Calculated volume per atom and Debye temperature of crystals that contain oxygen

We begin with a table of 10 crystals that contain oxygen and their volume per atom and Debye temperature. The values come from calculations with MACE-MPA-0, carried out in MACE.

| crystal | structure | volume per atom (Å³) | elastic Debye temperature (K) |
|---|---|---|---|
| SnPbBiSbCl2O4 | Amm2 | 19.91 | 187.3 |
| MgCu3O4 | P3m1 | 11.78 | 308.5 |
| TiO2 | P3_221 | 19.72 | 327.4 |
| Zn4B3SbO10 | Cm | 12.10 | 359.2 |
| LuGaO3 | R3 | 12.15 | 407.8 |
| Ba3ZrHf2O9 | P4/mmm | 15.06 | 474.7 |
| TiNbNO3 | P2_1 | 10.66 | 562.4 |
| LaLuSc2Al4O12 | C2/m | 11.44 | 590.6 |
| Li2TaAsO6 | P4/m | 10.63 | 648.9 |
| TiSiGe2O8 | Pmmn | 9.49 | 814.6 |

Among the crystals in the table, TiSiGe2O8 has the highest Debye temperature (814.6 K), and SnPbBiSbCl2O4 has the lowest Debye temperature (187.3 K). If we compare the Debye temperature with the volume per atom, we see a general tendency for a higher Debye temperature to come with a smaller volume per atom. An exception is Ba3ZrHf2O9. Its Debye temperature (474.7 K) is higher than that of MgCu3O4 (308.5 K), while its volume per atom (15.06 Å³) is larger than that of MgCu3O4 (11.78 Å³).